Here we look at 10 crystals of three elements. Their mean nearest-neighbour distance, density and formation energy, as listed below, are results of calculations with r2SCAN, performed in GPAW 26.7.0.

```
crystal            mean nearest-neighbour distance (Å)  density (g/cm³)  formation energy (eV/atom)
AlAgSe2 (R3m)                                     2.42             4.83                       -0.56
Si3Ge2Sn (P3m1)                                   2.41             4.14                        0.09
Hf2CN (Pm)                                        2.27            13.13                       -1.58
AlBSb2 (R3m)                                      2.39             4.94                        0.23
SiGe2Sn (P-4m2)                                   2.49             4.89                        0.07
TiV3W8 (P-4m2)                                    2.75            13.83                        0.31
LiSbS2 (I4_1/amd)                                 2.71             3.96                       -0.77
GaInSb2 (P-4m2)                                   2.71             5.60                       -0.23
Hf2InC (P6_3/mmc)                                 2.49            11.40                       -0.85
GeSn3C4 (P-43m)                                   2.08             6.64                        0.64
```

For the crystals listed, mean nearest-neighbour distance and formation energy appear to be unrelated. Among these crystals, the mean nearest-neighbour distance is largest for TiV3W8 and smallest for GeSn3C4, with values of 2.75 Å and 2.08 Å respectively.